## Calculated transverse speed of sound, elastic constant C44 and Young's modulus of crystals of space group R3m

The 16 crystals of space group R3m in the table below were treated with PET-MAD-S 1.6 in UPET 0.3.1, and their calculated transverse speed of sound, elastic constant C44 and Young's modulus are listed.

```
crystal	transverse speed of sound (km/s)	C44 (GPa)	Young's modulus (GPa)
Al3Ga2AsP4	3.725	41.00	115.5
MgPb3Te2Se2	1.680	29.42	53.4
NaAgBrCl	1.632	12.68	31.2
ZrHfN2	2.763	58.97	169.2
Zr4SeS7	2.728	26.43	69.5
CdHgTeSe	1.360	11.60	33.8
Zn5Te4Se	2.113	22.07	63.7
Be2Cd2Te3Se	2.060	20.51	59.3
Hf2Si3C5	3.353	36.39	196.0
Ti3Nb2V2N7	4.431	177.39	332.1
Y2ScAlN4	4.505	122.41	263.4
GaIn6Sb7	1.969	19.28	56.0
SrHfBiSb	2.000	43.80	79.4
Zn6CdTe4Se3	2.078	20.51	61.9
Zn7Se3S4	2.632	28.25	83.8
CdGeN2	2.813	44.59	136.3
```

- A higher Young's modulus is, on the whole, accompanied by a higher transverse speed of sound.
- This tendency is not without exceptions. ZrHfN2 has a higher Young's modulus than Al3Ga2AsP4 (169.2 GPa against 115.5 GPa), yet its transverse speed of sound is lower (2.763 km/s against 3.725 km/s).
- Separating the table into the 4 crystals that contain nitrogen and the others gives mean transverse speeds of sound of 3.628 km/s and 2.277 km/s respectively.
- Values of the transverse speed of sound range from 1.360 km/s for CdHgTeSe to 4.505 km/s for Y2ScAlN4.